## Calculated mean nearest-neighbour distance, shear modulus and formation energy of crystals of three elements

I used MACE 0.3.16 with MACE-MPA-0+D3(BJ) to calculate the mean nearest-neighbour distance, shear modulus and formation energy of 15 crystals of three elements. The table collects the results.

| crystal | structure | mean nearest-neighbour distance (Å) | shear modulus (GPa) | formation energy (eV/atom) |
|---|---|---|---|---|
| Ga3InSb4 | P-43m | 2.683 | 22.5 | -0.0859 |
| Cd6Te5Se | Cm | 2.776 | 10.8 | -0.3895 |
| Bi4Sb2Se3 | P-3m1 | 2.973 | 15.9 | -0.1960 |
| AgSO3 | P2_1/m | 1.694 | 16.6 | -0.7275 |
| MgSnS2 | I4mm | 2.534 | 21.3 | -0.9043 |
| Ti2Sn3S10 | C2/m | 2.487 | 26.7 | -0.8603 |
| Al2SeS | P3m1 | 2.379 | 12.7 | -0.7660 |
| Si2CO6 | C2 | 1.493 | 69.5 | -2.3138 |
| Al2SeS2 | Imm2 | 2.304 | 24.3 | -1.0241 |
| MgHg4Te5 | Imm2 | 2.813 | 12.9 | -0.2288 |
| Hg7Te5Se2 | Cm | 2.764 | 12.1 | -0.1182 |
| LuYO3 | P2_1/m | 2.216 | 52.4 | -3.8074 |
| Ga4Se3S | Cm | 2.415 | 20.4 | -0.6293 |
| In2TeSe | P3m1 | 2.753 | 11.2 | -0.3713 |
| Zn4TeSe3 | Cm | 2.472 | 23.7 | -0.5957 |

I find that a higher formation energy usually goes with a larger mean nearest-neighbour distance here. One deviation concerns Ga3InSb4 and Cd6Te5Se: with -0.0859 eV/atom against -0.3895 eV/atom, Ga3InSb4 has the higher formation energy, yet its mean nearest-neighbour distance, 2.683 Å, is smaller than the 2.776 Å of Cd6Te5Se. The formation energy of Ga3InSb4, -0.0859 eV/atom, is the highest in the table, and that of LuYO3, -3.8074 eV/atom, is the lowest.